For this entry we calculated the density and volume per atom of 7 crystals of two elements, using PBE+D3(BJ)+ATM as implemented in GPAW. Unlike the other columns, the mean atomic mass is simply worked out from the formula.

| crystal | structure | mean atomic mass (u) | density (g/cm³) | volume per atom (Å³) |
|---|---|---|---|---|
| NaCl | CsCl type | 29.2 | 2.38 | 20.34 |
| LiO | CsCl type | 11.5 | 2.52 | 7.57 |
| TiSi2 | P6/mmm | 34.7 | 4.22 | 13.63 |
| TiSe | CsCl type | 63.4 | 6.69 | 15.74 |
| HgTe | zinc blende | 164.1 | 7.74 | 35.19 |
| WS2 | P6_3/mmc | 82.7 | 7.80 | 17.60 |
| NdN | rock salt | 79.1 | 8.38 | 15.68 |

The density ranges from 2.38 g/cm³ for NaCl up to 8.38 g/cm³ for NdN. On the whole, the density goes up as the mean atomic mass goes up. Expect some exceptions. For HgTe and NdN the rule breaks down. The mean atomic mass is 164.1 u for HgTe and 79.1 u for NdN, while the density is 7.74 g/cm³ for HgTe and 8.38 g/cm³ for NdN, so the density of HgTe is lower. The lower density of HgTe compared with NdN, despite its heavier atoms, comes from the room they take up: 35.19 Å³ per atom against 15.68 Å³. Density is the mean atomic mass divided by the volume per atom, so nothing else is needed to explain it.